Calculated minimum direct gaps of crystals of space group C2

We calculated the minimum direct gaps of 8 crystals of space group C2 with evGW0@r2SCAN in VASP and give the results in the table. The crystal structures were relaxed beforehand with HSE06, a different method from the one used for these values. The mean atomic mass needs no calculation of the crystal. It is fixed by the chemical formula.

```
crystal      mean atomic mass (u)  minimum direct gap (eV)
Ga2Cu2Se3S                     67                     1.11
Sc2In2P3F3                     47                     1.67
Ga2Ag2TeSe3                    90                     1.32
Na2BiSbO4                      55                     2.69
TaNb3Ga4O16                    41                     5.31
Si3Sn3N8                       39                     3.11
Al2Ag2TeSe3                    79                     2.36
In2Ag2TeSe3                   101                     0.75
```

The mean atomic mass and the minimum direct gap tend to run against each other. A higher mean atomic mass usually comes with a smaller minimum direct gap. This does not hold for Ga2Ag2TeSe3 against Ga2Cu2Se3S. With 90 u its mean atomic mass is higher than the 67 u of Ga2Cu2Se3S, but its minimum direct gap is larger: 1.32 eV compared with 1.11 eV. Averaged over the 4 crystals that contain selenium, the minimum direct gap is 1.39 eV. Over the rest it is 3.19 eV.